Calculations with PBE in SIESTA gave the surface energy, density of states near the Fermi level and work function of 8 films that contain nickel, which are listed in the table.

```
crystal        crystal structure    film  surface energy (J/m²)  DOS within 0.2 eV of the Fermi level (states/eV per atom)  work function (eV)
CoNi2Si6(001)               Immm  22.9 Å                    1.4                                                        0.2               4.689
Fe3CoNi2(110)               Pmmm   8.2 Å                    2.4                                                        1.0               4.655
NiPt(11-20)                 R-3m   9.5 Å                    2.3                                                        1.6               4.506
Ni2Ge(100)                  Pnma   7.7 Å                    1.5                                                        0.8               4.411
NiSi(001)                   Pnma  11.3 Å                    2.0                                                        0.4               4.335
Al3Ni(11-20)                R-3m   4.3 Å                    1.4                                                        0.6               4.145
ScNi2Si2(100)             I4/mmm   5.7 Å                    2.1                                                        0.7               4.129
MnGaNi2(100)              I4/mmm   3.8 Å                    2.0                                                        0.6               4.023
```

In most pairs of crystals, the one with the higher surface energy also had the higher density of states near the Fermi level. An example that did not follow was NiSi(001) against Ni2Ge(100). The surface energy was 2.0 J/m² for NiSi(001) and 1.5 J/m² for Ni2Ge(100), yet the density of states near the Fermi level of NiSi(001) (0.4 states/eV per atom) was lower than that of Ni2Ge(100) (0.8 states/eV per atom).

Of all entries, NiPt(11-20) had the highest density of states near the Fermi level, at 1.6 states/eV per atom, and CoNi2Si6(001) the lowest, at 0.2 states/eV per atom. Of the crystals in the table, 3 contain silicon. Their mean density of states near the Fermi level was 0.4 states/eV per atom, against 0.9 states/eV per atom for the others.